Films that contain scandium: electron affinity, band gap and mean nearest-neighbour distance

The following table brings together 7 films that contain scandium, with electron affinity, band gap and mean nearest-neighbour distance for each, as calculated with r2SCAN+D3(BJ)-ATM in the unnamed program.

```
crystal          crystal structure    film  electron affinity (eV)  band gap (eV)  mean nearest-neighbour distance (Å)
ScN(001)                 rock salt  11.3 Å                     3.3            0.4                               2.1966
Sc4InN5(110)                I4/mmm   9.1 Å                     2.7            1.2                               2.1959
ScAlN2(110)                 P4/mmm  15.0 Å                     2.2            1.5                               2.0932
YSc2N3(001)                   Cmcm  11.7 Å                     2.9            0.5                               2.2119
Sc6TeO12(11-20)                R-3   9.2 Å                     1.7            3.8                               1.9616
Sc2TaNbO8(010)                Cmmm   6.9 Å                     3.8            3.5                               1.9586
LaScO3(001)                   Pnma   5.6 Å                     1.8            3.9                               2.0942
```

Of all the crystals listed, LaScO3(001) has the largest band gap, namely 3.9 eV, and ScN(001) the smallest, namely 0.4 eV. There is a general trend linking the two properties. Crystals whose band gap is larger mostly have a mean nearest-neighbour distance that is smaller. The trend does not always hold. LaScO3(001) has a larger band gap than Sc2TaNbO8(010) (3.9 eV against 3.5 eV), yet its mean nearest-neighbour distance is larger: 2.0942 Å compared with 1.9586 Å. The 3 crystals in the table that contain oxygen have a mean band gap of 3.7 eV, compared with 0.9 eV for the rest.